### Data on crystals that contain vanadium: degree of spin polarisation near the Fermi level and net spin moment per atom

This table collects calculated degree of spin polarisation near the Fermi level and net spin moment per atom for 6 crystals that contain vanadium, obtained with LAK as implemented in VASP 6.6.1. Mean atomic masses were obtained from the formulas, not from the calculations.

```
crystal	structure	degree of spin polarisation (%)	net moment per atom (μB)	mean atomic mass (u)
LiVO2	P4/mmm	99.66	0.500	22.5
VNiSi	half-Heusler	98.92	0.334	45.9
TaVO4	I-4m2	99.70	0.333	49.3
V6GaGe	Pm-3	42.98	0.304	56.0
Hf3VCN3	Amm2	18.36	0.252	80.1
VAu	P4/nmm	22.53	0.500	124.0
```

Across the table, degree of spin polarisation near the Fermi level and mean atomic mass tend to move in opposite directions: where the degree of spin polarisation near the Fermi level is higher, the mean atomic mass is mostly lower. This does not hold for TaVO4 and LiVO2. The degree of spin polarisation near the Fermi level of TaVO4 is higher (99.70 % against 99.66 %), while its mean atomic mass is higher (49.3 u against 22.5 u). The degree of spin polarisation near the Fermi level ranges from 18.36 % for Hf3VCN3 to 99.70 % for TaVO4.